Let's start with the table. It has 8 crystals of space group R-3, and the band gap and formation energy for each come from calculations with PBEsol in GPAW.

```
crystal  band gap (eV)  formation energy (eV/atom)
Sc2O3             4.12                       -3.56
LaY3O6            4.09                       -3.56
Ge3SnO8           1.17                       -1.60
Ru3WO8            0.00                       -1.28
TiFeO3            0.00                       -2.25
PdSnF6            0.00                       -1.86
PdSnCl6           0.00                       -0.70
PdSnBr6           0.00                       -0.58
```

Look at PdSnF6 -1.86 eV/atom, PdSnCl6 -0.70 eV/atom, PdSnBr6 -0.58 eV/atom. Going down the group, the formation energy rises every time. There's a tendency here in the other direction. Where the band gap is larger, the formation energy is usually lower. If you compare Ge3SnO8 with TiFeO3, it goes against the trend. Ge3SnO8 has the larger band gap (1.17 eV against 0.00 eV), and still its formation energy (-1.60 eV/atom) is higher than that of TiFeO3 (-2.25 eV/atom). For the formation energy, the 4 crystals that contain tin give a mean of -1.19 eV/atom, and all the others a mean of -2.66 eV/atom.